For 7 point defects in crystals that contain tungsten, the change in volume per atom and distance to the site's neighbours were calculated with MACE-MPA-0+D3(BJ) using MACE. The results are tabulated below.

| crystal | crystal structure | defect | change in volume (%) | mean distance to neighbours (Å) |
|---|---|---|---|---|
| WS2 | P6_3/mmc | 25% N, +3% biaxial strain in the (0001) plane | -1.765 | 2.07 |
| W4Se7S | P3m1 | Mo-doped, cell of 36 atoms | -0.135 | 2.48 |
| W4SeS7 | P3m1 | As-doped, cell of 48 atoms | -0.329 | 2.56 |
| WMoTeS3 | P3m1 | Nb-doped, −1.5% biaxial strain in the (0001) plane, cell of 24 atoms | 0.114 | 2.60 |
| W2TeS3 | R3m | 8.33% Cl | 0.834 | 2.49 |
| WSeS | R3m | Cl-doped, cell of 36 atoms | 0.546 | 2.48 |
| W2Mo2SeS7 | P3m1 | Cl-doped, cell of 48 atoms | 0.402 | 2.52 |

The change in volume per atom ranged from -1.765 % for WS2 with 25% N up to 0.834 % for W2TeS3 with 8.33% Cl. In this table, knowing the distance to the site's neighbours of a crystal said little about its change in volume per atom.